This table holds calculated distance to the site's neighbours and density of states near the Fermi level for 11 point defects in crystals that contain titanium. The method was HSE06, and the program was the unnamed code.

```
crystal,crystal structure,defect,mean distance to neighbours (Å),DOS within 0.4 eV of the Fermi level (states/eV per atom)
Ti3AlC,Pm-3m,"Ta-doped, cell of 40 atoms",2.1352,0.459
Ti2N,I4_1/amd,"F-doped, cell of 30 atoms",2.1445,0.357
TiC,rock salt,"Mg-doped, cell of 54 atoms",2.2296,0.144
Ti4Co7Ge6,Im-3m,16.7% Sb,2.4934,0.580
Ti5Ni4P4,I4/m,"Co-doped, cell of 26 atoms",2.5446,0.472
TiAlCu2,Heusler,"Ni-doped, cell of 32 atoms",2.5615,0.304
Ti5Se4,I4/m,"Br-doped, cell of 27 atoms",2.6558,0.512
Ti4As3,I-43d,"V-doped, cell of 28 atoms",2.6706,0.567
Ti10Si3Ge3,P-62m,"Ni-doped, cell of 32 atoms",2.7039,0.459
TiCr2,cubic Laves,"Hf-doped, cell of 24 atoms",2.8771,0.404
TiAu,P4/nmm,25% Ag,2.9878,0.398
```

Plotted against the density of states near the Fermi level, the distance to the site's neighbours shows no clear pattern.